## Computed maximum gap near the Fermi level and maximum atomic spin moment across point defects in crystals that contain oxygen

The table below lists the maximum gap near the Fermi level and maximum atomic spin moment of 7 point defects in crystals that contain oxygen. I calculate all values with PBE in GPAW 26.7.0.

| crystal | crystal structure | defect | max. gap near the Fermi level (eV) | max. spin moment of an atom (μB) |
|---|---|---|---|---|
| FeH4Cl2O2 | C2/m | Cl vacancy, cell of 35 atoms | 0.59 | 3.338 |
| HfSiGe2Sn4O16 | Fmmm | Sn vacancy (site 2 of 2), cell of 23 atoms | 1.36 | 0.309 |
| NaTiSi2O6 | C2/c | O vacancy (site 2 of 3), cell of 39 atoms | 1.52 | 0.811 |
| Si2N2O | Cmc2_1 | N vacancy, cell of 29 atoms | 1.76 | 0.179 |
| ZnCO3 | R-3c | Sb-doped, cell of 40 atoms | 3.03 | 0.303 |
| ZrO2 | I4_1/amd | Zr vacancy, cell of 29 atoms | 3.28 | 0.385 |
| YClO | P4/nmm | Cl vacancy, cell of 23 atoms | 3.34 | 0.040 |

The Cl vacancy in YClO has the smallest maximum atomic spin moment, 0.040 μB, and the Cl vacancy in FeH4Cl2O2 the largest, 3.338 μB. On the whole, the maximum atomic spin moment falls as the maximum gap near the Fermi level rises: where the maximum gap near the Fermi level is larger, the maximum atomic spin moment tends to be smaller. The Zr vacancy in ZrO2 and the N vacancy in Si2N2O go against this: the Zr vacancy in ZrO2 has the larger maximum gap near the Fermi level (3.28 eV against 1.76 eV), yet its maximum atomic spin moment is larger, 0.385 μB against 0.179 μB.